The band gaps of crystals that contain oxygen from calculation

The calculations used PBE as implemented in Quantum ESPRESSO 7.5. They were carried out for 10 crystals that contain oxygen. The table gives the resulting band gaps. The crystal structures had been relaxed with PBEsol before these calculations. The mean atomic mass depends only on the formula. It is not an output of the calculations.

| crystal | band gap (eV) | mean atomic mass (u) |
|---|---|---|
| BaSrHf2O6 (Fm-3m) | 3.832 | 68 |
| LaClO (P4/nmm) | 4.034 | 63 |
| MgCd6O7 (C2/m) | 0.000 | 58 |
| LaLu3Zr4O14 (R-3m) | 2.733 | 57 |
| NaLaSn2O6 (I-42m) | 2.067 | 50 |
| ScTaO4 (I-4m2) | 2.808 | 48 |
| CrW2MoO12 (Imm2) | 0.325 | 44 |
| CaCdC2O6 (R-3) | 3.663 | 27 |
| MgTi4O8 (R-3m) | 0.000 | 26 |
| NaClO3 (P2_1/m) | 5.125 | 21 |

The band gap and the mean atomic mass show no clear relation in this table.